For 12 crystals that contain silicon we calculated the densities of states near the Fermi level with PBE in CP2K. The values are set out in the following table. All structures were first relaxed at the PBEsol level. Unlike the other columns, the mean atomic mass is fixed by the formula and not calculated.

```
crystal,DOS within 0.2 eV of the Fermi level (states/eV per atom),mean atomic mass (u)
Si9C (Imm2),0.04,26.5
Si3GeC (Cm),0.04,33.8
Ti2AlSi3 (Amm2),0.35,34.5
TiSi2 (Cmcm),0.26,34.7
Si2Ge3C (Cm),0.09,47.7
ZrSi3Ge3C (Pmm2),0.15,50.7
ZrTiSiGe (P2_1/m),0.36,60.0
Ru2SiO (P-6m2),0.95,61.6
Zr2HfSiN2 (Amm2),0.52,69.5
Ni2Pt2SiGe3 (Pm),0.35,94.2
CoPd3Pt2Si3 (Pm),0.59,94.7
Au3Pd2Si3Bi2 (P2/m),0.32,130.6
```

Averaged over the 4 crystals that contain carbon, the density of states near the Fermi level is 0.08 states/eV per atom. For the others the mean is 0.46 states/eV per atom. On the whole, crystals with a higher density of states near the Fermi level also have a higher mean atomic mass. Ru2SiO and Au3Pd2Si3Bi2 are an exception: the density of states near the Fermi level of Ru2SiO is higher (0.95 states/eV per atom against 0.32 states/eV per atom), but its mean atomic mass of 61.6 u is lower than that of Au3Pd2Si3Bi2 (130.6 u). Ti2AlSi3 and ZrSi3Ge3C are a further exception: Ti2AlSi3 has the higher density of states near the Fermi level (0.35 states/eV per atom against 0.15 states/eV per atom), yet its mean atomic mass, at 34.5 u, is lower than that of ZrSi3Ge3C at 50.7 u.